Gap between filled and empty levels and maximum atomic spin moment in a set of point defects in crystals that contain oxygen

The table below lists the gap between filled and empty levels and maximum atomic spin moment of 11 point defects in crystals that contain oxygen, all of which were calculated with PBEsol in VASP.

| crystal | crystal structure | defect | gap between filled and empty levels (eV) | max. spin moment of an atom (μB) |
|---|---|---|---|---|
| MgZn5O6 | P3m1 | 5.56% N | 0.0 | 0.4 |
| Zr3Ti2Pb5O15 | Cm | Al-doped, cell of 25 atoms | 0.4 | 0.2 |
| MgZnO2 | I-42d | Mn-doped, +0.75% biaxial strain in the (001) plane, cell of 32 atoms | 0.3 | 4.3 |
| ZrSiO4 | I4_1/a | 6.25% N | 0.9 | 0.5 |
| MgTiO3 | R-3 | Ti vacancy, cell of 39 atoms | 0.0 | 0.6 |
| NbVO5 | Cc | 3.33% N | 0.8 | 0.5 |
| HfSn3O8 | C2/m | Sn vacancy (site 1 of 2), cell of 35 atoms | 0.0 | 0.4 |
| Ti2MnSnO6 | R3 | Ti vacancy (3-fold site), cell of 39 atoms | 0.6 | 4.4 |
| Li2NbBiO6 | R3 | Sn-doped, cell of 40 atoms | 0.0 | 0.1 |
| Mg2SiO4 | P-3m1 | N-doped, cell of 42 atoms | 0.7 | 0.5 |
| CrFeO3 | R-3 | Ti-doped, cell of 40 atoms | 0.0 | 3.7 |

There is no clear link between the maximum atomic spin moment and the gap between filled and empty levels in the data collected here.